We use UPET 0.3.1 with PET-OMat-S to calculate the densities of 14 crystals of space group Pm. The table shows the results. The column for mean atomic mass needs no calculation, since the formula alone determines it.

\begin{tabular}{lrr}
\hline
crystal & mean atomic mass (u) & density (g/cm³) \\
\hline
RhRu3W2Mo2 & 120.71 & 13.4 \\
NiOs3Sb3As5 & 114.11 & 10.0 \\
NiPtGe2 & 99.76 & 10.8 \\
FeMoBiP & 97.94 & 9.5 \\
AlGaIn8As8P2 & 83.83 & 5.0 \\
ZrNbW2Si4 & 83.02 & 8.9 \\
Al3Ga3Ni2Pt2 & 79.77 & 8.7 \\
Zr3HfSi3Ge & 76.13 & 7.1 \\
W3Mo5N8 & 71.46 & 11.7 \\
Al8FeRuOs2 & 62.77 & 7.5 \\
CeYZn2Cu2P4 & 61.08 & 5.6 \\
GaIn5N6 & 60.66 & 6.6 \\
In3BP4 & 59.90 & 4.5 \\
Mn3CoB4 & 33.37 & 6.8 \\
\hline
\end{tabular}

Of all the crystals here, RhRu3W2Mo2 shows the highest density, at 13.4 g/cm³, while In3BP4 shows the lowest density, at 4.5 g/cm³. Most crystals follow one pattern here: the higher the density, the higher the mean atomic mass.

Compared with AlGaIn8As8P2, Al8FeRuOs2 goes against the trend. It has a higher density, 7.5 g/cm³ instead of 5.0 g/cm³, and still its mean atomic mass of 62.77 u is lower than the 83.83 u of AlGaIn8As8P2. The volume per atom explains the result. It is 27.789 Å³ for AlGaIn8As8P2 and 13.942 Å³ for Al8FeRuOs2. Density is mean atomic mass divided by this volume, so the roomier structure of AlGaIn8As8P2 makes it the less dense crystal despite its heavier atoms. Likewise, W3Mo5N8 does not follow the tendency when we compare it with FeMoBiP. Its density is higher, 11.7 g/cm³ against 9.5 g/cm³, but its mean atomic mass is lower, 71.46 u against 97.94 u. In FeMoBiP the atoms are heavier than in W3Mo5N8, but they also have more room, at 17.031 Å³ per atom against 10.148 Å³. Density is mean atomic mass divided by volume per atom, so the larger volume makes FeMoBiP the less dense of the two. Taking the 3 crystals that contain molybdenum as one group, we obtain a mean density of 11.5 g/cm³. The other crystals give 7.4 g/cm³.

Calculations of this kind do not show whether all of these crystals can be made, and some of them exist only on paper.